# Survey of mean nearest-neighbour distance, formation energy and density in crystals that contain tin

This table collects the mean nearest-neighbour distance, formation energy and density of 15 crystals that contain tin. The values come from SevenNet-l3i5 calculations carried out in SevenNet 0.13.0.

| crystal | mean nearest-neighbour distance (Å) | formation energy (eV/atom) | density (g/cm³) |
|---|---|---|---|
| Ba2TiSnO6 (Pmm2) | 2.156 | -2.6412 | 6.35 |
| HfSi2SnO8 (P2) | 1.831 | -2.4380 | 5.92 |
| Hf2SnPb3O9 (P4/mmm) | 2.238 | -2.1553 | 9.65 |
| HfSn3O8 (P2/m) | 2.092 | -2.1155 | 7.24 |
| HfAl2Cu2SnO8 (Imm2) | 1.982 | -1.9856 | 6.32 |
| CaSn2O5 (Cmcm) | 2.084 | -1.9670 | 5.01 |
| InCuSnO4 (Pmc2_1) | 2.045 | -1.2527 | 6.52 |
| Cd3CuSn2O8 (Pm) | 2.135 | -1.1885 | 7.02 |
| ZnSnO2 (P3m1) | 2.085 | -1.1543 | 5.58 |
| HfSnS4 (Pc) | 2.579 | -0.8033 | 5.64 |
| Sn2PbS3 (P-3m1) | 2.939 | -0.4521 | 5.84 |
| HfAg4SnPb2Se8 (C2) | 2.648 | -0.4355 | 5.89 |
| LiAg2Sn (Heusler) | 2.900 | -0.2366 | 7.55 |
| Ag5PdSn2 (Pmm2) | 2.876 | -0.1121 | 9.71 |
| In2AuSn (P3m1) | 2.981 | -0.0474 | 8.70 |

Of all entries, In2AuSn has the largest mean nearest-neighbour distance, at 2.981 Å. HfSi2SnO8 has the smallest, at 1.831 Å. Where the mean nearest-neighbour distance is larger, the formation energy is mostly higher too. Compare Ba2TiSnO6 and InCuSnO4. The mean nearest-neighbour distance is larger for Ba2TiSnO6 (2.156 Å) than for InCuSnO4 (2.045 Å), while the formation energy is lower for Ba2TiSnO6 (-2.6412 eV/atom) than for InCuSnO4 (-1.2527 eV/atom). Ba2TiSnO6 and Cd3CuSn2O8 have nearly the same mean nearest-neighbour distance, 2.156 Å and 2.135 Å, but clearly different formation energies, -2.6412 eV/atom and -1.1885 eV/atom.